# Calculated change in volume per atom, distance to the site's neighbours and gap between filled and empty levels of point defects in crystals that contain oxygen

Each row of the table corresponds to one of 7 point defects in crystals that contain oxygen and gives its change in volume per atom, distance to the site's neighbours and gap between filled and empty levels. The values were calculated with PBE using VASP.

```
crystal     crystal structure                      defect  change in volume (%)  mean distance to neighbours (Å)  gap between filled and empty levels (eV)
YAlO3                    R-3c                      25% Ba                  4.73                             2.57                                     0.000
Mg3Zn2CdO6               P3m1  Bi-doped, cell of 36 atoms                  4.49                             2.30                                     0.000
Sr2MgB2O6                C2/m                    16.7% Ge                  4.41                             1.78                                     0.351
Al3GaO6                   R-3  Pb-doped, cell of 40 atoms                  4.38                             2.27                                     0.023
SiO2                       C2                    12.5% Ga                  2.31                             1.84                                     0.090
ZrTiO4                  I-4m2   Y-doped, cell of 30 atoms                  2.03                             2.23                                     0.000
TaNbB2O8                I-4m2   W-doped, cell of 48 atoms                  0.11                             2.07                                     0.522
```

A larger gap between filled and empty levels mostly goes together with a smaller distance to the site's neighbours in this set, with some exceptions. Set against Y-doped ZrTiO4, Pb-doped Al3GaO6 breaks the pattern: with 0.023 eV its gap between filled and empty levels is larger than the 0.000 eV of Y-doped ZrTiO4, but with 2.27 Å its distance to the site's neighbours is larger than the 2.23 Å of Y-doped ZrTiO4.